This page collects 14 rhodium-doped crystals together with their change in volume per atom and maximum atomic spin moment, which we calculated with PBEsol using the unnamed code.

| crystal | crystal structure | defect | change in volume (%) | max. spin moment of an atom (μB) |
|---|---|---|---|---|
| BiFeO3 | R3c | Rh-doped, cell of 40 atoms | −1.81 | 3.5 |
| SrTiO3 | I4/mcm | Rh-doped, cell of 40 atoms | −1.15 | 2.1 |
| HfSiO4 | I4_1/amd | Rh-doped, cell of 48 atoms | −0.27 | 0.5 |
| ZrO2 | P4_2/nmc | Rh-doped, cell of 48 atoms | 0.11 | 0.6 |
| LiNbO3 | R3c | Rh-doped, cell of 70 atoms | 0.62 | 1.3 |
| MgO | rock salt | Rh-doped, cell of 54 atoms | 0.62 | 0.7 |
| VO2 | P4_2/mnm | Rh-doped, cell of 24 atoms | 0.85 | 0.8 |
| GaN | wurtzite | Rh-doped, cell of 36 atoms | 0.93 | 1.0 |
| FeCo2Si | Heusler | Rh-doped, cell of 32 atoms | 1.25 | 2.7 |
| Co | fcc | Rh-doped, cell of 27 atoms | 1.47 | 1.7 |
| TaCo4Ir | F-43m | Rh-doped, cell of 24 atoms | 1.48 | 1.3 |
| TaCo2 | cubic Laves | Rh-doped, cell of 24 atoms | 1.57 | 0.4 |
| LiLa2FeO6 | R-3 | Rh-doped, cell of 40 atoms | 1.65 | 2.2 |
| SiN2 | Pa-3 | Rh-doped, cell of 48 atoms | 1.71 | 0.4 |

The change in volume per atom ranges from −1.81 % for Rh-doped BiFeO3 up to 1.71 % for Rh-doped SiN2. The change in volume per atom does not follow the maximum atomic spin moment in any recognisable pattern across this set. Splitting the table helps here: the 8 crystals that contain oxygen reach a mean change in volume per atom of 0.08 %, and the remaining ones 1.40 %.